# Calculated volume per atom and density of states near the Fermi level of crystals that contain hafnium

For 9 crystals that contain hafnium, the volume per atom and density of states near the Fermi level were calculated with PBEsol. The calculations were run in the unnamed plane-wave code, and the results are collected in the table below. The column of mean atomic masses is derived from the formula, not from the calculations.

\begin{tabular}{lrrrr}
\hline
crystal & structure & mean atomic mass (u) & volume per atom (Å³) & DOS within 0.2 eV of the Fermi level (states/eV per atom) \\
\hline
Hf2VO6 & P-3m1 & 56 & 10.02 & 0.33 \\
HfTiNbN3 & Imm2 & 60 & 10.47 & 0.37 \\
HfVB2 & P4/mmm & 63 & 11.64 & 0.38 \\
Zr3HfN4 & Pm-3m & 64 & 11.69 & 0.32 \\
HfVMoC2 & R3m & 70 & 11.80 & 0.31 \\
Hf2CN & P4/mmm & 96 & 11.82 & 0.22 \\
HfN & rock salt & 96 & 11.40 & 0.30 \\
Hf3C2 & R-3m & 112 & 14.56 & 0.45 \\
Hf3Ag & Cu3Au type & 161 & 19.94 & 1.41 \\
\hline
\end{tabular}

A larger volume per atom usually goes together with a higher mean atomic mass in this table. The tendency does not hold for Zr3HfN4 and HfN. Of the two, Zr3HfN4 has the larger volume per atom, at 11.69 Å³ compared with 11.40 Å³. Its mean atomic mass, however, is lower: 64 u compared with 96 u. The volume per atom ranges from 10.02 Å³ for Hf2VO6 to 19.94 Å³ for Hf3Ag.